# Band gaps in crystals of space group P2/m

Here we collect the band gaps of 8 crystals of space group P2/m. The values come from calculations with r2SCAN, run in GPAW 26.7.0. The crystal structures had been relaxed with LDA before these calculations. Unlike the other columns, the mean atomic mass is not computed. It is fixed by the formula.

| crystal | mean atomic mass (u) | band gap (eV) |
|---|---|---|
| YScIn2N4 | 52.44 | 2.352 |
| AlCdS2Cl | 47.79 | 1.978 |
| YScGaInN4 | 46.80 | 1.957 |
| CuSbBr4 | 84.15 | 1.024 |
| ScCdS2Cl | 51.39 | 1.222 |
| InCdS2Cl | 65.36 | 1.231 |
| CuSbCl4 | 54.52 | 0.956 |
| CuSbI4 | 115.48 | 0.672 |

The band gap is largest for YScIn2N4, at 2.352 eV. It is smallest for CuSbI4, at 0.672 eV. In most cases, a larger band gap comes with a lower mean atomic mass.

YScIn2N4 and YScGaInN4 go against this trend. YScIn2N4 has the larger band gap of the two, 2.352 eV against 1.957 eV. Yet its mean atomic mass is higher: 52.44 u against 46.80 u. Along CuSbCl4 0.956 eV, CuSbBr4 1.024 eV, CuSbI4 0.672 eV, only one element is replaced, each time by the next one down its group. The band gap changes direction along the way.